Mean nearest-neighbour distance and band gap of films that contain arsenic

The values below are calculated with PBEsol in the unnamed plane-wave code and cover the mean nearest-neighbour distance and band gap of 10 films that contain arsenic.

| crystal | crystal structure | film | mean nearest-neighbour distance (Å) | band gap (eV) |
|---|---|---|---|---|
| CuGe2As3(010) | Cc | 5.9 Å | 2.3592 | 0.000 |
| CuAsS(001) | Pnma | 5.4 Å | 2.1539 | 0.000 |
| MnCrAs2(010) | – | 12 Å, Cr at the surface | 2.3497 | 0.000 |
| NiAsP(010) | Pca2_1 | 16.7 Å | 2.2464 | 0.000 |
| In2AsN(11-20) | R3m | 7.7 Å | 2.2437 | 0.332 |
| In3AsP2(11-20) | P3m1 | 6.3 Å | 2.5467 | 0.487 |
| GaInAs2(11-20) | R3m | 10.4 Å | 2.4861 | 0.732 |
| Ga4Sb2AsP(11-20) | – | 8 Å, P at the surface | 2.4493 | 0.784 |
| KHgAs(11-20) | P6_3/mmc | 4.5 Å | 2.7295 | 1.099 |
| AlGa4SbAs4(010) | Cm | 4.1 Å | 2.4204 | 1.474 |

Of all crystals listed, KHgAs(11-20) shows the largest mean nearest-neighbour distance, at 2.7295 Å, while CuAsS(001) shows the smallest, at 2.1539 Å. Crystals with a larger mean nearest-neighbour distance tend to have a larger band gap as well, although the trend is not strict. In3AsP2(11-20) departs from this trend: its mean nearest-neighbour distance is larger than that of AlGa4SbAs4(010) (2.5467 Å against 2.4204 Å), yet its band gap is smaller (0.487 eV against 1.474 eV).